Computed elastic constant C12 and maximum zone-centre phonon frequency without LO shift of selected crystals that contain tin

The table below lists the elastic constant C12 and maximum zone-centre phonon frequency without LO shift of 13 crystals that contain tin. All values were calculated with PBE+D3(BJ) in CP2K.

```
crystal,C12 (GPa),"max. phonon at Γ, no LO shift (cm⁻¹)"
RbSnIBr2 (P4/mmm),7.0,87
InSn (NiAs type),40.5,123
SnP (rock salt),29.7,136
Sn2P (I4_1/amd),16.8,246
CdSnBiP (R3m),36.7,291
CdSnSbP (R3m),38.1,303
Sn2SeS3 (P3m1),32.1,334
GeSnP2 (R3m),18.9,410
GeSn2C (P-4m2),37.0,459
GeSn4C3 (P-43m),61.1,505
ZnSnO3 (R32),135.5,606
SnO2 (rutile),147.6,705
Sn3N4 (P6_3/m),110.1,736
```

Of all the crystals listed, Sn3N4 has the highest maximum zone-centre phonon frequency without LO shift, at 736 cm⁻¹. The lowest value belongs to RbSnIBr2, at 87 cm⁻¹. Crystals with a higher maximum zone-centre phonon frequency without LO shift mostly have a higher elastic constant C12 as well, though this is a tendency and not a strict rule. Compare GeSnP2 with InSn. Although GeSnP2 has the higher maximum zone-centre phonon frequency without LO shift (410 cm⁻¹ versus 123 cm⁻¹), its elastic constant C12 of 18.9 GPa is lower than the 40.5 GPa of InSn.